**Computed Young's modulus, bulk modulus and minimum direct gap for a set of crystals of two elements**

The following table contains calculated Young's modulus, bulk modulus and minimum direct gap for 14 crystals of two elements. All calculations used PBE and were run in CP2K.

| crystal | Young's modulus (GPa) | bulk modulus (GPa) | minimum direct gap (eV) |
|---|---|---|---|
| TlBr (rock salt) | 16.95 | 16 | 2.278 |
| CdSb2 (Pna2_1) | 36.86 | 32 | 0.527 |
| GeO2 (P3_221) | 62.55 | 40 | 3.174 |
| ZnF2 (rutile) | 86.93 | 92 | 3.423 |
| PtS (P4_2/mmc) | 94.86 | 131 | 0.168 |
| SiGe3 (P-4m2) | 121.07 | 67 | 0.368 |
| SiGe2 (Imm2) | 126.74 | 69 | 0.769 |
| Si2Ge (I-4m2) | 141.17 | 79 | 0.625 |
| RuSi (P2_13) | 255.68 | 202 | 0.330 |
| FeS2 (Pnnm) | 293.44 | 148 | 1.188 |
| PtP2 (Pa-3) | 296.63 | 176 | 1.545 |
| ZrO2 (fluorite) | 300.15 | 239 | 3.788 |
| Al2O3 (R-3) | 312.14 | 185 | 5.685 |
| GeC7 (P-43m) | 707.35 | 312 | 2.834 |

GeC7 shows the highest bulk modulus of all entries, 312 GPa. At the other end of the range lies TlBr, with 16 GPa. On the whole, the Young's modulus tends to be higher where the bulk modulus is higher. The trend does not hold for ZnF2 and SiGe3. The bulk modulus is higher for ZnF2 (92 GPa) than for SiGe3 (67 GPa), but the Young's modulus of ZnF2, 86.93 GPa, is lower than the 121.07 GPa of SiGe3. The same departure from the trend is seen for PtS and SiGe2: the bulk modulus is higher for PtS (131 GPa) than for SiGe2 (69 GPa), but the Young's modulus of PtS (94.86 GPa) is lower than that of SiGe2 (126.74 GPa).